Crystals of three elements: Poisson's ratio, estimated Vickers hardness and elastic constant C44

Here are 8 crystals of three elements. Their Poisson's ratio, estimated Vickers hardness and elastic constant C44 were calculated with PBEsol in VASP.

\begin{tabular}{lrrrr}
\hline
crystal & structure & Poisson's ratio & estimated Vickers hardness (GPa) & C44 (GPa) \\
\hline
AlIn3As4 & P3m1 & 0.292 & 4.2 & 22.57 \\
In2PN & R3m & 0.339 & 4.7 & 27.71 \\
Al4SbAs3 & P-43m & 0.271 & 5.4 & 46.37 \\
Ga5InAs6 & P31m & 0.257 & 5.9 & 31.51 \\
Ga4SbAs3 & I-42m & 0.245 & 6.0 & 49.88 \\
Ga4In3P7 & R3m & 0.266 & 6.2 & 36.69 \\
Ga4As3P & P-43m & 0.242 & 6.9 & 57.68 \\
Ga4InP5 & R3m & 0.254 & 7.1 & 41.42 \\
\hline
\end{tabular}

A higher Poisson's ratio usually goes with a lower elastic constant C44. An exception: Al4SbAs3 has a higher Poisson's ratio than Ga5InAs6 (0.271, 0.257), and still its elastic constant C44 is higher (46.37 GPa, 31.51 GPa). At 57.68 GPa, the elastic constant C44 of Ga4As3P is the highest here. The elastic constant C44 of AlIn3As4, 22.57 GPa, is the lowest.